# Fermi velocity and density of crystals that contain zirconium

Fermi velocity and density, calculated with LAK in VASP, for 13 crystals that contain zirconium. Values are below.

\begin{tabular}{lrrr}
\hline
crystal & structure & mean Fermi velocity (×10⁵ m/s) & density (g/cm³) \\
\hline
ZrHfCN & R3m & 8.73 & 9.784 \\
ZrS & rock salt & 7.98 & 5.551 \\
ZrO & rock salt & 7.23 & 7.144 \\
ZrTiCN & R3m & 6.73 & 5.970 \\
ZrHfN2 & P-6m2 & 5.85 & 10.219 \\
ZrSi & Cmmm & 5.04 & 5.284 \\
Zr2SiGe & Pmmm & 4.94 & 6.065 \\
ZrNiSi2 & P4/mmm & 4.87 & 5.810 \\
ZrTiN2 & P-6m2 & 4.76 & 6.245 \\
ZrCd & P4/nmm & 4.65 & 7.199 \\
ZrS & NiAs type & 3.84 & 5.590 \\
ZrAlNi2 & Heusler & 3.33 & 6.697 \\
ZrN & WC type & 3.04 & 6.875 \\
\hline
\end{tabular}

The density of ZrHfN2 is the highest here, 10.219 g/cm³. That of ZrSi is the lowest, 5.284 g/cm³. Density and Fermi velocity do not follow each other here in any clear way. Density is almost equal for ZrO and ZrCd, at 7.144 g/cm³ and 7.199 g/cm³. But Fermi velocity is 7.23 ×10⁵ m/s for ZrO and 4.65 ×10⁵ m/s for ZrCd. Split the table. The 5 crystals that contain nitrogen have a mean density of 7.819 g/cm³. The remaining ones have 6.168 g/cm³.